The values of mean nearest-neighbour distance and lattice parameter c shown here for 8 crystals of space group R-3c that contain carbon come from SevenNet-l3i5 calculations carried out in SevenNet 0.13.0.

\begin{tabular}{lrr}
\hline
crystal & mean nearest-neighbour distance (Å) & c (Å) \\
\hline
MgCO3 & 1.4636 & 15.1703 \\
ZnCO3 & 1.4679 & 15.3067 \\
FeCO3 & 1.4743 & 15.6467 \\
MnCO3 & 1.4851 & 15.9577 \\
CdCO3 & 1.5071 & 16.6257 \\
CaCO3 & 1.5170 & 17.2482 \\
CdCS3 & 1.9237 & 20.0389 \\
Zr3C2 & 2.3292 & 16.1082 \\
\hline
\end{tabular}

The mean nearest-neighbour distance and the lattice parameter c go roughly together in this table, in that a larger mean nearest-neighbour distance usually comes with a larger lattice parameter c. Comparing Zr3C2 and CaCO3 shows an exception. The mean nearest-neighbour distance is larger for Zr3C2 (2.3292 Å) than for CaCO3 (1.5170 Å). The lattice parameter c, however, is smaller for Zr3C2 (16.1082 Å) than for CaCO3 (17.2482 Å). In this set, MgCO3 has the smallest lattice parameter c, at 15.1703 Å, and CdCS3 the largest lattice parameter c, at 20.0389 Å.